### Effective hole mass, effective electron mass and band gap of crystals that contain germanium: calculated values

For 7 crystals that contain germanium I computed the effective hole mass, effective electron mass and band gap with RPBE in SIESTA. The table gives the results.

```
crystal,structure,hole mass (mₑ),electron mass (mₑ),band gap (eV)
Si6GeSnO16,C2,3.28,1.2,3.60
SiGeO4,P2_1,2.86,0.7,3.66
SiGeO4,C222_1,2.75,0.6,3.88
Li2ZnGe2O6,P2,4.38,0.4,2.62
HfSi2GeO8,Immm,1.63,0.3,1.74
Si2GeSnO8,Pmmm,1.68,0.3,1.20
GeO2,rutile,1.39,0.2,0.48
```

SiGeO4 (C222_1) has the largest band gap in the table (3.88 eV), and GeO2 has the smallest band gap (0.48 eV). As a tendency, I see a larger band gap in the crystals whose effective electron mass is larger. An exception to this tendency: Si6GeSnO16 has an effective electron mass of 1.2 mₑ, above the 0.6 mₑ of SiGeO4 (C222_1), but its band gap (3.60 eV) is smaller than that of SiGeO4 (C222_1) (3.88 eV). With RPBE, calculated band gaps usually come out smaller than measured values.